Results for films that contain aluminium: mean nearest-neighbour distance, work function, density of states near the Fermi level and surface energy

The mean nearest-neighbour distance, work function, density of states near the Fermi level and surface energy of 8 films that contain aluminium were computed in the unnamed plane-wave code at the r2SCAN level and are listed here.

```
crystal	crystal structure	film	mean nearest-neighbour distance (Å)	work function (eV)	DOS within 0.2 eV of the Fermi level (states/eV per atom)	surface energy (J/m²)
TiAlRu2(110)	P4/mmm	10.7 Å	2.583	4.6	0.607	2.59
AlNi(11-20)	R-3m	4.1 Å	2.444	4.4	0.830	1.99
TiAl(110)	P4/mmm	8.0 Å	2.773	4.1	1.021	1.81
Al2CuIr(110)	Cmme	8.7 Å	2.504	4.8	0.356	1.77
Ti2AlO5(001)	Cmcm	19.3 Å	1.864	3.2	0.484	1.63
MgAl2Cu(001)	Cmcm	7.0 Å	2.471	4.0	0.366	1.56
ThAl2(11-20)	P6/mmm	4.4 Å	2.789	4.0	1.166	1.54
BaAl4(100)	I4/mmm	6.8 Å	2.864	3.6	0.602	0.89
```

Al2CuIr(110) has the largest work function, 4.8 eV, while Ti2AlO5(001) has the smallest, 3.2 eV. Where the surface energy is higher, the work function is usually larger too. The tendency fails for AlNi(11-20) and Al2CuIr(110). Although AlNi(11-20) has the higher surface energy, 1.99 J/m² against 1.77 J/m², its work function of 4.4 eV is smaller than the 4.8 eV of Al2CuIr(110).